**Computed band gaps for crystals of three elements**

Calculation setup: r2SCAN, code VASP 6.6.1. The table gives band gaps for 9 crystals of three elements. The input structures are rev-vdW-DF2-relaxed. Mean atomic mass comes from the formula alone, not from the calculations.

```
crystal    structure  band gap (eV)  mean atomic mass (u)
HfSnTe4         P3m1            0.0                 134.6
Ga2Ge3Te6        R3m            0.0                 102.1
SnPbO2        P4/nmm            0.8                  89.5
ZnPtO2        P4/nmm            1.1                  73.1
HfSnS4          C2/m            0.3                  70.9
NbSn3S8           Pm            0.0                  58.8
AlB3As4         Pmm2            0.9                  44.9
MgSnO2          Imma            2.1                  43.8
MgTiO3           R-3            4.0                  24.0
```

Splitting the table, the 4 crystals that contain oxygen average 2.0 eV in band gap, against 0.2 eV for all others. Sorting by mean atomic mass roughly reverses the order by band gap, with a higher mean atomic mass usually meaning a smaller band gap. SnPbO2 and NbSn3S8 do not fit the tendency. The mean atomic mass of SnPbO2 is higher (89.5 u against 58.8 u), while its band gap is larger (0.8 eV against 0.0 eV).